### Crystals of space group P-4m2: band gaps

The table holds calculated band gaps. It covers 8 crystals of space group P-4m2. The method is PBE, and the program is ABINIT. Mean atomic masses were not calculated by the method. They are taken from the formula.

| crystal | band gap (eV) | mean atomic mass (u) |
|---|---|---|
| HfSiO4 | 2.34 | 45.1 |
| Rb3K3Cu2O2 | 0.24 | 53.3 |
| Rb3K3Ag2O2 | 0.22 | 62.1 |
| BeHgS2 | 1.06 | 68.4 |
| Mn3IrN | 0.00 | 74.2 |
| Rb3K3Au2O2 | 0.22 | 80.0 |
| Li2TaTe2 | 0.00 | 90.0 |
| Ga4BiSb3 | 0.00 | 106.6 |

Where the band gap is larger, the mean atomic mass is usually lower. BeHgS2 and Rb3K3Cu2O2 are one exception to this. The band gap of BeHgS2 is larger (1.06 eV against 0.24 eV). Its mean atomic mass is higher (68.4 u against 53.3 u).